# Values of formation energy and density obtained for crystals that contain indium

For 11 crystals that contain indium, the formation energy and density were calculated with PBEsol using the unnamed code, and the results are given in the following table.

| crystal | structure | formation energy (eV/atom) | density (g/cm³) |
|---|---|---|---|
| Al3Ga2InAs2P4 | P1 | −0.41 | 3.9 |
| Sc4InBAs6 | P3m1 | −0.44 | 4.4 |
| AlInCO | P3m1 | −0.42 | 5.0 |
| InBAsP | R3m | 0.13 | 5.0 |
| Ca4InAuN2 | Amm2 | −0.78 | 5.1 |
| In6SbAs3P2 | Pm | −0.16 | 5.4 |
| AlIn2BN4 | I-4 | −0.51 | 6.0 |
| La6MgIn | P4/mmm | −0.17 | 6.5 |
| In4B2Sb5N | P3m1 | 0.22 | 6.6 |
| La2Sc2Ga2InN7 | Imm2 | −0.84 | 6.6 |
| InTlTe | Pnma | −0.16 | 8.4 |

Of the crystals in the table, InTlTe had the highest density, at 8.4 g/cm³, and Al3Ga2InAs2P4 the lowest, at 3.9 g/cm³. Within this table, the density showed no consistent dependence on the formation energy. Averaged over the 4 crystals that contain arsenic, the density was 4.7 g/cm³, and over the remaining ones 6.3 g/cm³.

Whether every one of these crystals could be synthesised was not addressed by the calculations. Some were known only as hypothetical structures.